Crystals that contain nickel: volume per atom, formation energy, density of states near the Fermi level and density

We calculated the volume per atom, formation energy, density of states near the Fermi level and density of 9 crystals that contain nickel with PW91. The calculations were run in SIESTA. The results are in the table.

| crystal | volume per atom (Å³) | formation energy (eV/atom) | DOS within 0.2 eV of the Fermi level (states/eV per atom) | density (g/cm³) |
|---|---|---|---|---|
| Ni2BrN (P3m1) | 14.6 | 0.15 | 1.1 | 6.0 |
| Ni3Pd (Cmmm) | 12.0 | 0.07 | 1.7 | 9.8 |
| Ni2AuSn (Amm2) | 15.5 | 0.04 | 0.7 | 11.6 |
| Ni3Mo (Pmmn) | 11.9 | -0.11 | 0.8 | 9.5 |
| Ni4Si3Ge (Pm) | 12.7 | -0.41 | 0.3 | 6.4 |
| Ni2Pt2Si3Ge (Pm) | 14.4 | -0.50 | 0.3 | 9.6 |
| NiPd2PtSi4 (Pm) | 14.6 | -0.50 | 0.3 | 8.2 |
| CoNi2PtSi4 (Pm) | 13.0 | -0.52 | 0.3 | 7.7 |
| Al2NiRh (C2/m) | 13.6 | -0.57 | 0.6 | 6.6 |

The highest formation energy belongs to Ni2BrN, with 0.15 eV/atom. The lowest formation energy belongs to Al2NiRh, with -0.57 eV/atom. There is a trend in the table. Crystals with a higher formation energy tend to have a higher density of states near the Fermi level. Ni4Si3Ge and Al2NiRh go against this trend. The formation energy of Ni4Si3Ge is higher (-0.41 eV/atom against -0.57 eV/atom). But its density of states near the Fermi level is lower (0.3 states/eV per atom against 0.6 states/eV per atom). 4 crystals in the table contain silicon. Their mean formation energy is -0.48 eV/atom. The other crystals have a mean formation energy of -0.08 eV/atom. With PW91, volumes usually come out slightly too large. As a result, densities are slightly too low.